# Results for crystals of space group Imm2: formation energy, mean nearest-neighbour distance and maximum atomic spin moment

The following 10 crystals of space group Imm2 were calculated with PBE in the unnamed code, and the table gives their formation energy, mean nearest-neighbour distance and maximum atomic spin moment.

| crystal | formation energy (eV/atom) | mean nearest-neighbour distance (Å) | max. spin moment of an atom (μB) |
|---|---|---|---|
| MnCoRu2 | 0.17 | 2.47 | 2.69 |
| Co4NiRh2 | 0.05 | 2.47 | 1.83 |
| Fe2CoNi | 0.05 | 2.47 | 2.47 |
| BaMnPbBi | -0.22 | 3.13 | 3.89 |
| BaMnPbSb | -0.30 | 3.08 | 3.79 |
| BaMnPbAs | -0.36 | 2.93 | 3.57 |
| BaRu2SnO6 | -1.32 | 2.10 | 0.61 |
| BaCaRu2O6 | -1.74 | 2.10 | 1.05 |
| EuGd2O3 | -2.71 | 2.31 | 6.59 |
| YTiAl2O6 | -2.97 | 1.93 | 0.69 |

At the upper end of the maximum atomic spin moment range is EuGd2O3 with 6.59 μB. At the lower end is BaRu2SnO6 with 0.61 μB. In general, the mean nearest-neighbour distance is larger where the maximum atomic spin moment is larger. The relation is a tendency, not a rule. A counterexample is EuGd2O3 against BaMnPbAs: its maximum atomic spin moment is larger (6.59 μB against 3.57 μB), but its mean nearest-neighbour distance of 2.31 Å is smaller than the 2.93 Å of BaMnPbAs.

It is not shown here that all of these crystals are obtainable. Several may exist only on paper.